### Minimum optical phonon frequency and volume per atom of crystals that contain gallium

Using VASP 6.6.1 with RPBE, we calculated the minimum optical phonon frequency and volume per atom of 11 crystals that contain gallium. The table summarises these values.

```
crystal                min. optical phonon at Γ (cm⁻¹)  volume per atom (Å³)
GaAs (wurtzite)                                   55.3                24.448
GaAlAs2 (P-4m2)                                   87.9                24.274
Ga2Au (antifluorite)                             124.1                20.671
GaAgSi (half-Heusler)                            101.1                19.645
GaAuSi (half-Heusler)                             74.0                19.409
LiGa2 (fluorite)                                  97.9                18.770
Ga2Pt (antifluorite)                             146.1                18.574
TaGaC2 (P6_3mc)                                   67.3                13.860
VGaC2 (P6_3mc)                                    78.6                12.427
GaN (wurtzite)                                   136.3                12.031
GaN (NiAs type)                                  -52.6                10.231
```

For the volume per atom, the two extremes are GaAs, at 24.448 Å³, and GaN (NiAs type), at 10.231 Å³. In this table, the volume per atom and the minimum optical phonon frequency show no clear relation to each other. When reading the phonon table, keep in mind that a negative frequency is the usual way of writing an imaginary one. An imaginary frequency indicates that the structure, in this form, is not stable.